Table of maximum gap near the Fermi level, change in volume per atom and distance to the site's neighbours for point defects in crystals that contain tin

optB88-vdW calculations in CP2K give the maximum gap near the Fermi level, change in volume per atom and distance to the site's neighbours of the 13 point defects in crystals that contain tin listed here.

| crystal | crystal structure | defect | max. gap near the Fermi level (eV) | change in volume (%) | mean distance to neighbours (Å) |
|---|---|---|---|---|---|
| GeSnO4 | Cmmm | Si-doped, cell of 24 atoms | 0.94 | -2.34 | 1.85 |
| BaAu2SnS4 | C222_1 | In-doped, cell of 32 atoms | 0.70 | -1.43 | 2.53 |
| SnPbTeS | R3m | As-doped, cell of 28 atoms | 0.52 | -1.31 | 3.09 |
| BaSnS2 | P2_1/c | Sr-doped, cell of 32 atoms | 1.63 | -1.20 | 3.09 |
| K2SnAs2S6 | P-3 | Cd-doped, cell of 33 atoms | 1.08 | 0.27 | 2.59 |
| YNbNi2Sn2 | R3m | Ca-doped, cell of 24 atoms | 0.32 | 0.44 | 3.03 |
| Si11Sn | Cm | 4.55% Ga | 0.41 | 0.70 | 2.43 |
| SrSnO3 | Pnma | In-doped, cell of 40 atoms | 1.78 | 0.92 | 2.18 |
| CdSnO3 | C2/m | 16.7% Sb | 0.37 | 1.58 | 2.11 |
| SnSb2Te4 | R-3m | I-doped, cell of 28 atoms | 0.22 | 1.77 | 3.30 |
| Mg2GeSnO6 | R3 | In-doped, cell of 40 atoms | 2.28 | 3.20 | 2.22 |
| SiSn3C4 | P-43m | P-doped, cell of 32 atoms | 1.36 | 3.58 | 2.44 |
| Ga4SnO8 | C2/m | Pb-doped, cell of 26 atoms | 0.66 | 4.02 | 2.19 |

No clear link between change in volume per atom and distance to the site's neighbours appears in these data. Averaged over the 4 crystals that contain sulfur, the change in volume per atom is -0.92 %, against 1.54 % for the others. The largest change in volume per atom in the table belongs to Pb-doped Ga4SnO8, 4.02 %, the smallest to Si-doped GeSnO4, -2.34 %.